# Density, shear modulus and bulk modulus for a set of crystals of space group Pm

The table lists the density, shear modulus and bulk modulus of 8 crystals of space group Pm, calculated with PET-MAD-S 1.6 in UPET 0.3.1.

| crystal | density (g/cm³) | shear modulus (GPa) | bulk modulus (GPa) |
|---|---|---|---|
| LuSbPNF2 | 5.9 | 17.96 | 60.0 |
| Al5InAs6 | 4.1 | 36.74 | 65.4 |
| Ga10SbAs2P7 | 4.6 | 44.65 | 71.1 |
| TiNb2MoS8 | 4.3 | 63.97 | 75.6 |
| MgPdPt2N3F3 | 7.9 | 31.52 | 89.7 |
| Nb3Ga3N8 | 5.1 | 50.71 | 119.3 |
| ZrHf3Si2N2 | 9.9 | 86.90 | 146.9 |
| Ta2W2Si5Ge3 | 10.4 | 142.31 | 167.8 |

For most pairs of crystals in the table, the one with the higher bulk modulus also has the higher density. An exception is TiNb2MoS8: its bulk modulus is higher than that of LuSbPNF2 (75.6 GPa against 60.0 GPa), yet its density is lower (4.3 g/cm³ against 5.9 g/cm³). Among the listed crystals, the density is highest for Ta2W2Si5Ge3 (10.4 g/cm³) and lowest for Al5InAs6 (4.1 g/cm³).